**A table of density of states near the Fermi level and density for crystals that contain zirconium**

Below you will find 8 crystals that contain zirconium. Their density of states near the Fermi level and density were calculated with PBEsol, and SIESTA 5.4.2 was the program used. Unlike the other columns, the mean atomic mass comes from the formula alone, not from the calculations.

| crystal | DOS within 0.2 eV of the Fermi level (states/eV per atom) | mean atomic mass (u) | density (g/cm³) |
|---|---|---|---|
| Zr3N (P6_322) | 0.693 | 71.92 | 6.7 |
| BaLu2Zr (P-6m2) | 1.194 | 144.62 | 8.1 |
| Ba2ZrHfTe6 (P-3m1) | 0.380 | 131.00 | 6.5 |
| BaZrAl8 (C2/m) | 0.397 | 44.44 | 3.6 |
| ZrNbN2 (P-6m2) | 0.378 | 53.04 | 7.9 |
| Zr4WC5 (R-3m) | 0.238 | 60.88 | 8.3 |
| Zr2CoCu (Pm) | 0.897 | 76.23 | 7.7 |
| Zr2HfTiN2 (Amm2) | 0.504 | 72.80 | 8.2 |

A first guess might be that mean atomic mass and density go together, but in this table they show no clear relation.